This table holds calculated values of the elastic constant C11, transverse speed of sound, elastic constant C44 and volume per atom for 9 crystals of three elements. All calculations used PET-OMat-S and were run in UPET 0.3.1.

```
crystal         structure  C11 (GPa)  transverse speed of sound (km/s)  C44 (GPa)  volume per atom (Å³)
CrFeO3                R32        324                             4.351        101                 10.44
ZrHf3N4             Pm-3m        513                             3.333        103                 11.77
CuRhO2               R-3m        199                             2.164         12                 11.99
CaAs2O6             P-31m        283                             3.719         42                 11.99
Al3RhN              Pm-3m        215                             2.946         65                 12.34
Al2AsP               R-3m        155                             3.563         56                 17.45
Sr3GaN3            P6_3/m        107                             2.881         38                 19.60
Pb2SeS               R-3m         79                             1.783         38                 28.52
CsPbI3   cubic perovskite         35                             1.191          3                 52.31
```

In most cases, the crystal with the higher transverse speed of sound also has the higher elastic constant C11. Compare CaAs2O6 and ZrHf3N4: CaAs2O6 has a higher transverse speed of sound, 3.719 km/s against 3.333 km/s, and still its elastic constant C11 of 283 GPa is lower than the 513 GPa of ZrHf3N4. Comparing Al2AsP with Al3RhN gives another case of this kind. The transverse speed of sound is higher for Al2AsP, 3.563 km/s against 2.946 km/s for Al3RhN, but the elastic constant C11 of Al2AsP, at 155 GPa, is lower than the 215 GPa found for Al3RhN. The highest transverse speed of sound belongs to CrFeO3, at 4.351 km/s. The lowest belongs to CsPbI3, at 1.191 km/s.